Formation energy, mean nearest-neighbour distance and maximum zone-centre phonon frequency without LO shift for crystals of space group P4mm that contain oxygen: calculated values

For 15 crystals of space group P4mm that contain oxygen, we calculated formation energy, mean nearest-neighbour distance and maximum zone-centre phonon frequency without LO shift with PBE as implemented in the unnamed plane-wave code, and the results are collected below.

| crystal | formation energy (eV/atom) | mean nearest-neighbour distance (Å) | max. phonon at Γ, no LO shift (cm⁻¹) |
|---|---|---|---|
| MgCd2SnO4 | -1.2421 | 2.1566 | 586.31 |
| CuBiO2 | -0.6792 | 2.1282 | 393.90 |
| Ba3HfTi2O9 | -3.1586 | 2.1559 | 714.28 |
| AuBiO2 | -0.3027 | 2.3132 | 359.39 |
| Ba2TiPbO6 | -2.3765 | 2.1529 | 686.21 |
| MoTeO6 | -1.2689 | 1.8611 | 916.48 |
| Ti2SnPb3O9 | -1.9880 | 2.0348 | 853.88 |
| Ba2TiSnO6 | -2.6402 | 2.1500 | 698.96 |
| Cd2CuSnO4 | -0.7895 | 2.1250 | 521.19 |
| Ba2SrTi3O9 | -3.1135 | 2.0787 | 789.95 |
| HfTiPb2O6 | -2.4031 | 2.0515 | 744.68 |
| YCoO3 | -2.0731 | 1.9506 | 662.89 |
| BaSrTi2O6 | -3.1161 | 2.0780 | 768.79 |
| HfTi2Sn3O9 | -2.3222 | 2.0052 | 878.50 |
| HfTi2Ge3O9 | -2.1965 | 1.9595 | 921.76 |

Of all entries, HfTi2Ge3O9 has the highest maximum zone-centre phonon frequency without LO shift, at 921.76 cm⁻¹, and AuBiO2 the lowest, at 359.39 cm⁻¹. As a rule, crystals with a larger mean nearest-neighbour distance here have a lower maximum zone-centre phonon frequency without LO shift, though not every pair follows it. The tendency does not hold for Ba2SrTi3O9 compared with YCoO3. Although the mean nearest-neighbour distance of Ba2SrTi3O9 is larger, at 2.0787 Å against 1.9506 Å, its maximum zone-centre phonon frequency without LO shift of 789.95 cm⁻¹ is higher than the 662.89 cm⁻¹ of YCoO3.